The table lists 7 crystals of space group Cm with their shear modulus, mean nearest-neighbour distance, formation energy and maximum zone-centre phonon frequency without LO shift. We calculate all values with PET-OMat-S in UPET.

| crystal | shear modulus (GPa) | mean nearest-neighbour distance (Å) | formation energy (eV/atom) | max. phonon at Γ, no LO shift (cm⁻¹) |
|---|---|---|---|---|
| Y2Sc3InSb6 | 22.90 | 2.99 | -0.778 | 208.51 |
| SiGe2Pb | 28.52 | 2.51 | 0.211 | 411.31 |
| Y2Sc3InAs6 | 39.07 | 2.79 | -1.129 | 239.94 |
| Y2Sc3InP6 | 48.21 | 2.70 | -1.226 | 322.62 |
| Nb3WC2 | 100.94 | 2.17 | -0.409 | 656.55 |
| Si3Pb2C5 | 113.92 | 1.97 | 0.554 | 805.63 |
| W5Mo3N8 | 191.56 | 2.18 | -0.366 | 651.18 |

As a rule, a higher formation energy comes with a higher maximum zone-centre phonon frequency without LO shift. The rule is a tendency, not a law. Y2Sc3InP6 has a formation energy of -1.226 eV/atom and a maximum zone-centre phonon frequency without LO shift of 322.62 cm⁻¹. Y2Sc3InSb6 has a higher formation energy, -0.778 eV/atom. Its maximum zone-centre phonon frequency without LO shift, 208.51 cm⁻¹, is nonetheless lower. This pair goes against the trend.

Another exception comes from SiGe2Pb and Nb3WC2. The formation energy of SiGe2Pb is 0.211 eV/atom, and that of Nb3WC2 is -0.409 eV/atom. So SiGe2Pb has the higher formation energy. Still, its maximum zone-centre phonon frequency without LO shift of 411.31 cm⁻¹ is lower than the 656.55 cm⁻¹ of Nb3WC2. The formation energy of Si3Pb2C5 is 0.554 eV/atom. This is the highest value here. The lowest value belongs to Y2Sc3InP6, at -1.226 eV/atom.